## Effective electron mass and band gap for a set of crystals of space group C2

For 14 crystals of space group C2 we calculated the effective electron mass and band gap with LDA, using GPAW, and collected the results in the table below. Before these calculations, all structures had been relaxed with PBEsol. Unlike the other columns, the mean atomic mass does not come from the calculations but from the formula of each crystal.

| crystal | mean atomic mass (u) | electron mass (mₑ) | band gap (eV) |
|---|---|---|---|
| TiGeO4 | 30.7 | 3.3 | 4.0 |
| TiGe2O6 | 32.1 | 1.2 | 4.1 |
| Li4ZrTiO6 | 21.9 | 1.0 | 2.9 |
| GeC3O8 | 19.7 | 0.9 | 4.1 |
| Si2CO6 | 18.2 | 0.8 | 6.2 |
| Si2GeSnO8 | 31.3 | 0.6 | 3.3 |
| Si3GeO8 | 23.7 | 0.6 | 4.7 |
| ScInSi2O7 | 29.8 | 0.5 | 3.4 |
| GeSnO4 | 42.6 | 0.5 | 2.4 |
| Li2Ga2TeO3 | 41.1 | 0.4 | 1.8 |
| SiGeSn2Se4S4 | 65.2 | 0.3 | 1.5 |
| GeSnSe2S2 | 68.9 | 0.2 | 1.4 |
| AlGa2In3P6 | 58.1 | 0.1 | 1.1 |
| Zn2BeHgTe4 | 106.3 | 0.1 | 0.9 |

Of the crystals in the table, 3 contain titanium. Their effective electron mass averages 1.8 mₑ, while the other crystals average 0.5 mₑ. As a rule, the band gap is larger where the effective electron mass is larger. This is a tendency, not a strict law. TiGeO4 and Si2CO6 go against this tendency. TiGeO4 has the larger effective electron mass of the two (3.3 mₑ against 0.8 mₑ), yet its band gap (4.0 eV) is smaller than that of Si2CO6 (6.2 eV). Measured band gaps are usually larger than those calculated with LDA.